Listed here are 16 crystals of two elements with their net spin moment per atom and maximum atomic orbital moment, as calculated with PBEsol+SOC in VASP 6.6.1. Before these calculations I relaxed the crystal structures with a different method, PBEsol. Unlike the other columns, the mean atomic mass comes from the formula and not from any calculation.

```
crystal  structure  net moment per atom (μB)  max. orbital moment of an atom (μB)  mean atomic mass (u)
CeSi          Pnma                      0.23                                0.304                  84.1
Fe3N         P-6m2                      0.67                                0.062                  45.4
FeTe     rock salt                      1.33                                0.175                  91.7
MnS       wurtzite                      2.44                                0.004                  43.5
NiO           R-3m                      0.00                                0.121                  37.3
Mn8Cr       I4/mmm                      0.56                                0.005                  54.6
CoPt        P4/mmm                      1.08                                0.088                 127.0
FeSe     NiAs type                      1.04                                0.071                  67.4
MnIr        P4/mmm                      0.00                                0.063                 123.6
Fe3Ni         C2/m                      1.95                                0.049                  56.6
VZn3          Fmmm                      0.55                                0.046                  61.8
Ni2Pd    CdI2 type                      0.56                                0.066                  74.6
MnN         I4/mmm                      0.00                                0.003                  34.5
MnB           Cmcm                      0.83                                0.013                  32.9
FeCo5        P-62m                      1.69                                0.081                  58.4
VSe2        rutile                      0.08                                0.004                  69.6
```

The maximum atomic orbital moment does not follow the net spin moment per atom in any clear way here. A mean net spin moment per atom of 1.34 μB for the 5 crystals that contain iron stands against a mean of 0.58 μB for all others.